The values of band gap, density and lattice parameter a in this table are calculated, not measured. They come from SG4 runs in VASP for 6 crystals of space group I-4m2.

\begin{tabular}{lrrr}
\hline
crystal & band gap (eV) & density (g/cm³) & a (Å) \\
\hline
Al4GaSb2As3 & 0.58 & 4.29 & 4.1499 \\
Al4GaAs3N2 & 0.97 & 4.20 & 3.7007 \\
Al4GaAs3P2 & 1.26 & 3.55 & 3.9463 \\
ZrTiO4 & 2.24 & 4.40 & 3.8877 \\
HfTiO4 & 2.26 & 6.39 & 3.8798 \\
TiSnO4 & 2.38 & 5.03 & 3.8497 \\
\hline
\end{tabular}

Crystals with a higher density mostly have a larger band gap as well. The tendency has exceptions. Al4GaSb2As3 and Al4GaAs3P2 do not fit the tendency. The density is 4.29 g/cm³ for Al4GaSb2As3 and 3.55 g/cm³ for Al4GaAs3P2. The band gap is 0.58 eV for Al4GaSb2As3 and 1.26 eV for Al4GaAs3P2, so the band gap of Al4GaSb2As3 is smaller. Split the table into the 3 crystals that contain oxygen and the rest. The mean density is 5.27 g/cm³ for the first group and 4.01 g/cm³ for the second.